## Band gap and ionisation energy for films with (110) faces

This table holds 15 films with (110) faces. Its columns give the band gap and ionisation energy. All values came from PBEsol calculations in VASP.

| crystal | crystal structure | film | band gap (eV) | ionisation energy (eV) |
|---|---|---|---|---|
| Cs2PtH2Br4(110) | – | 8 Å, H at the surface | 2.555 | 5.54 |
| YVO4(110) | I4_1/amd | 7.5 Å | 2.724 | 7.50 |
| SnC(110) | zinc blende | 8.9 Å, H-capped | 1.733 | 4.50 |
| Cd2Ge2As3P(110) | – | 8 Å, P at the surface | 0.637 | 5.13 |
| SiO2(110) | – | 12 Å, O at the surface | 3.892 | 8.00 |
| C(110) | diamond | 20.1 Å, H-capped | 2.006 | 2.95 |
| TlI(110) | – | 15 Å, Tl at the surface | 1.470 | 5.39 |
| PbCl2(110) | fluorite | 7.3 Å | 3.023 | 6.42 |
| Cs2SnCl6(110) | Fm-3m | 3.7 Å | 3.143 | 7.01 |
| MgZnHF3(110) | Cmcm | 9.0 Å | 5.158 | 7.70 |
| ZnBeO2(110) | I-42d | 4.5 Å | 2.803 | 6.34 |
| SiGe(110) | zinc blende | 17.7 Å, H-capped | 0.731 | 4.37 |
| YNbO4(110) | C2/c | 9.5 Å | 3.392 | 5.34 |
| Pb2TeSe(110) | Pmc2_1 | 12.7 Å | 0.609 | 4.53 |
| In2AsN(110) | – | 9 Å, N at the surface | 0.167 | 4.86 |

Ionisation energy and band gap tended to rise together. A higher ionisation energy usually came with a larger band gap. Compare YVO4(110) with YNbO4(110). The ionisation energy of YVO4(110) was 7.50 eV, that of YNbO4(110) was 5.34 eV. The band gap came to 2.724 eV and 3.392 eV. So the band gap of YVO4(110) was smaller, against the tendency.